Calculated elastic constant C33 and Poisson's ratio for crystals that contain aluminium

For 6 crystals that contain aluminium, the elastic constant C33 and Poisson's ratio were calculated with revPBE in SIESTA, and the results are collected below.

| crystal | structure | C33 (GPa) | Poisson's ratio |
|---|---|---|---|
| ScAlAg2O4 | P-3m1 | 351.87 | 0.35 |
| AlMoN2 | P-3m1 | 693.93 | 0.21 |
| Al2NiCu | P4/mmm | 153.84 | 0.31 |
| Al3P2N | P3m1 | 217.39 | 0.27 |
| Al3As2P | P3m1 | 143.01 | 0.25 |
| YAlN2 | P3m1 | 205.44 | 0.35 |

Knowing the Poisson's ratio of one of these crystals tells us little about its elastic constant C33.